**Formation energy and lattice parameter a in a set of crystals of the Cu3Au type**

For 13 crystals of the Cu3Au type, the formation energy and lattice parameter a were obtained from PBEsol calculations carried out with SIESTA, and the results are collected in the following table.

<table>
<tr><th>crystal</th><th>formation energy (eV/atom)</th><th>a (Å)</th></tr>
<tr><td>Ca3Pb</td><td>−0.455</td><td>5.00</td></tr>
<tr><td>LaIn3</td><td>−0.509</td><td>4.71</td></tr>
<tr><td>LiIn3</td><td>−0.170</td><td>4.49</td></tr>
<tr><td>Ag3Bi</td><td>0.072</td><td>4.31</td></tr>
<tr><td>YAu3</td><td>−0.541</td><td>4.28</td></tr>
<tr><td>LuAl3</td><td>−0.450</td><td>4.14</td></tr>
<tr><td>Ag3Au</td><td>−0.044</td><td>4.07</td></tr>
<tr><td>Al3Ag</td><td>0.013</td><td>4.03</td></tr>
<tr><td>AuPt3</td><td>0.068</td><td>3.96</td></tr>
<tr><td>AgPt3</td><td>0.026</td><td>3.94</td></tr>
<tr><td>ScPd3</td><td>−0.884</td><td>3.94</td></tr>
<tr><td>YNi3</td><td>−0.213</td><td>3.79</td></tr>
<tr><td>FeNi3</td><td>−0.092</td><td>3.49</td></tr>
</table>

At the upper end of the range of formation energies stands Ag3Bi with 0.072 eV/atom, and at the lower end ScPd3 with −0.884 eV/atom. The values of the lattice parameter a and the formation energy vary independently of each other in this table, as far as can be seen.